Table of surface energy and density of states near the Fermi level for films with (010) faces that contain carbon

Below are the surface energy and density of states near the Fermi level of 17 films with (010) faces that contain carbon. All values were calculated with PBEsol using VASP.

\begin{tabular}{lrrrr}
\hline
crystal & crystal structure & film & surface energy (J/m²) & DOS within 0.2 eV of the Fermi level (states/eV per atom) \\
\hline
Zr2HfCN2(010) & Imm2 & 6.9 Å & 1.704 & 0.3 \\
ZrHfCN(010) & P2\_1/m & 6.5 Å & 3.363 & 0.5 \\
Ti2SiC(010) & Pmc2\_1 & 9.4 Å & 2.363 & 0.6 \\
TaNbCN(010) & Pmm2 & 11.0 Å & 1.557 & 0.4 \\
ZrHfMo2C4(010) & C2/m & 7.9 Å & 3.121 & 0.5 \\
Si4C(010) & C2/m & 7.0 Å & 1.149 & 0.2 \\
ZrTiC2(010) & Pmmn & 6.8 Å & 1.750 & 0.2 \\
ZrHf2CN2(010) & Imm2 & 6.8 Å & 1.746 & 0.2 \\
Ta3CN2(010) & Cm & 4.4 Å & 3.351 & 0.8 \\
Nb3CN2(010) & Amm2 & 18.3 Å & 3.392 & 0.4 \\
Hf2TiC3(010) & Cmmm & 6.8 Å & 1.991 & 0.2 \\
ZrTiMo2C4(010) & C2/m & 7.7 Å & 3.154 & 0.5 \\
IrCS4(010) & P2\_1/c & 11.3 Å & 0.626 & 0.2 \\
W2C(010) & Pbcn & 12.1 Å & 3.504 & 0.5 \\
SiGeC(010) & Imm2 & 5.1 Å & 1.659 & 0.4 \\
Zr3Hf2C2N3(010) & Immm & 9.1 Å & 1.684 & 0.2 \\
Nb2WCN2(010) & Amm2 & 7.3 Å & 3.187 & 0.5 \\
\hline
\end{tabular}

As a rough rule here, the higher the surface energy, the higher the density of states near the Fermi level. Compare Nb3CN2(010) with Ti2SiC(010). The surface energy is higher for Nb3CN2(010) (3.392 J/m² against 2.363 J/m²), but the density of states near the Fermi level of Nb3CN2(010) is lower (0.4 states/eV per atom against 0.6 states/eV per atom). At the top end of the surface energy column is W2C(010) (3.504 J/m²), and at the bottom end is IrCS4(010) (0.626 J/m²).